The following values of formation energy and volume per atom were computed for 10 crystals of two elements. All calculations were performed with PBEsol in Quantum ESPRESSO.

| crystal | structure | formation energy (eV/atom) | volume per atom (Å³) |
|---|---|---|---|
| Si3Pb | Fmm2 | 0.35 | 25.512 |
| TaCu | WC type | 0.25 | 14.909 |
| BaC2 | C2/c | 0.14 | 22.674 |
| NiCu | C2/m | 0.03 | 10.773 |
| Au8Sn | I4/mmm | -0.02 | 17.585 |
| MnNi3 | Cu3Au type | -0.09 | 10.759 |
| CaSi2 | I4_1/amd | -0.43 | 19.965 |
| Zr3Pt | P6_3/mmc | -0.43 | 19.638 |
| Ca3Au | Pnma | -0.46 | 31.465 |
| Fe3S4 | Fd-3m | -0.50 | 14.187 |

At one end of the range lies Si3Pb, whose formation energy of 0.35 eV/atom is the highest in the table. At the other end lies Fe3S4, with -0.50 eV/atom. If the crystals are sorted by volume per atom, the values of formation energy show no recognisable trend.